# Crystals that contain aluminium: Debye temperature, shear modulus and isotopically pure lattice thermal conductivity at 300 K

Using PET-OMAD-S in UPET 0.3.1, Debye temperature, shear modulus and isotopically pure lattice thermal conductivity at 300 K were calculated for 8 crystals that contain aluminium, and the table gives the results.

```
crystal     structure  elastic Debye temperature (K)  shear modulus (GPa)  lattice thermal conductivity at 300 K, single isotopes (W/(m K))
Al2InBiP2          Cm                            277                28.80                                                              9.89
Al6SbAs4P        P3m1                            348                32.56                                                             23.73
ScAl2Ga3N6      P-4m2                            602                78.71                                                             71.28
MgZnAl4O8       F-43m                            789               103.38                                                             23.57
Al2GaN3         I-4m2                            759               109.11                                                            115.11
AlGaB2N4          R3m                            910               134.60                                                             37.57
ScAl2InN4        P2/m                            767               140.15                                                             13.21
ScAl2GaN4        P2/m                            867               153.81                                                             10.09
```

Of the crystals in the table, Al2GaN3 has the highest isotopically pure lattice thermal conductivity at 300 K, 115.11 W/(m K), and Al2InBiP2 the lowest isotopically pure lattice thermal conductivity at 300 K, 9.89 W/(m K). In this table the isotopically pure lattice thermal conductivity at 300 K and the Debye temperature show no clear relation. The 4 crystals that contain gallium have a mean isotopically pure lattice thermal conductivity at 300 K of 58.51 W/(m K), the others one of 17.60 W/(m K).